The following table reports the electron affinity, minimum direct gap and ionisation energy of 17 films with (11-20) faces. All values were computed at the HSE06 level with VASP. All structures used here were relaxed beforehand with PBE.

| crystal | crystal structure | film | electron affinity (eV) | minimum direct gap (eV) | ionisation energy (eV) |
|---|---|---|---|---|---|
| Al2AsP(11-20) | R3m | 6.0 Å | 4.92 | 0.980 | 5.9 |
| Al2PN(11-20) | P3m1 | 3.5 Å | 2.78 | 3.692 | 6.4 |
| SiGe5(11-20) | P3m1 | 8.1 Å, H-capped | 3.24 | 1.889 | 4.9 |
| CdHgS2(11-20) | R3m | 4.2 Å | 3.86 | 2.525 | 6.4 |
| AlCuO2(11-20) | P6_3/mmc | 7.2 Å | 2.74 | 2.928 | 5.7 |
| NaBiS2(11-20) | R-3m | 4.1 Å | 2.43 | 3.300 | 5.5 |
| Zn2SeS(11-20) | R3m | 4.0 Å | 2.99 | 3.671 | 6.7 |
| CsRbI2(11-20) | – | 11 Å, Rb at the surface | 1.57 | 4.363 | 5.9 |
| AlIn2As3(11-20) | P3m1 | 8.5 Å | 3.78 | 1.721 | 5.5 |
| Hg3TeSeS(11-20) | P3m1 | 6.7 Å | 4.41 | 1.422 | 5.8 |
| Al5As2P3(11-20) | R3m | 4.0 Å | 3.48 | 2.954 | 6.4 |
| AlGa2SbAs2(11-20) | P3m1 | 10.4 Å | 3.97 | 1.577 | 5.3 |
| NaCuCl2(11-20) | P3m1 | 4.1 Å | 2.06 | 3.630 | 5.7 |
| AlGa2As3(11-20) | P3m1 | 10.2 Å | 4.06 | 1.849 | 5.5 |
| Li2ICl(11-20) | R-3m | 4.0 Å | 1.85 | 5.359 | 7.2 |
| MgZnO2(11-20) | R-3m | 4.6 Å | 3.65 | 1.651 | 5.3 |
| SiGe(11-20) | P-3m1 | 5.9 Å, H-capped | 2.87 | 3.001 | 5.5 |

The largest electron affinity in the table is that of Al2AsP(11-20), at 4.92 eV, whereas CsRbI2(11-20), at 1.57 eV, has the smallest. In general, a larger minimum direct gap is accompanied by a smaller electron affinity. An exception is Zn2SeS(11-20): its minimum direct gap (3.671 eV) is larger than that of AlCuO2(11-20) (2.928 eV), yet its electron affinity (2.99 eV) is larger than that of AlCuO2(11-20) (2.74 eV). Averaged over the 5 crystals that contain arsenic, the electron affinity is 4.04 eV, and over the others 2.87 eV.